## Calculated lattice parameter a and density of states near the Fermi level for crystals of space group P4/nmm that contain sulfur

The table below lists the lattice parameter a and density of states near the Fermi level of 9 crystals of space group P4/nmm that contain sulfur, all calculated with LDA in CP2K 2026.2.

| crystal | a (Å) | DOS within 0.2 eV of the Fermi level (states/eV per atom) |
|---|---|---|
| PbSO | 3.6608 | 0.73 |
| ZrS | 3.5509 | 0.60 |
| FeS | 3.5107 | 0.51 |
| NiS | 3.6120 | 1.06 |
| Zn2SeS | 3.6134 | 0.26 |
| CoS | 3.5086 | 0.97 |
| MoSO | 3.1908 | 0.52 |
| GeSO | 3.3099 | 0.51 |
| SnSO | 3.5272 | 0.47 |

Looking at the lattice parameter a, the two ends are PbSO (3.6608 Å) and MoSO (3.1908 Å). Comparing the density of states near the Fermi level with the lattice parameter a does not show a clear pattern for these crystals.